Table of band gap and electron affinity for films that contain silicon

10 films that contain silicon were calculated with HSE06@PBE in GPAW 26.7.0. The table gives their band gap and electron affinity. The crystal structures had been relaxed with r2SCAN before these calculations.

```
crystal        crystal structure              film  band gap (eV)  electron affinity (eV)
SnSiO4(010)                 Cmmm             9.7 Å          3.195                    5.10
HfSiO4(010)                 Cmmm             6.6 Å          4.065                    4.51
Si3As3N(0001)             P6_3/m             5.7 Å          1.588                    4.15
SiO2(110)                 rutile             8.9 Å          5.678                    3.42
SiGeO4(001)                 P2/c             9.3 Å          5.346                    3.37
SiGe(110)            zinc blende  15.7 Å, H-capped          1.435                    3.29
Si3N4(0001)               P6_3/m             5.9 Å          3.735                    3.28
Si3Sn(001)                  Cmcm   8.0 Å, H-capped          1.781                    3.23
Ca2Si(111)          antifluorite             8.3 Å          1.366                    1.71
Rb2SiF6(110)               Fm-3m             5.9 Å          8.632                    1.16
```

Of all entries, SnSiO4(010) reaches the largest electron affinity (5.10 eV), while Rb2SiF6(110) has the smallest (1.16 eV). Knowing the band gap of an entry says little about its electron affinity in this table.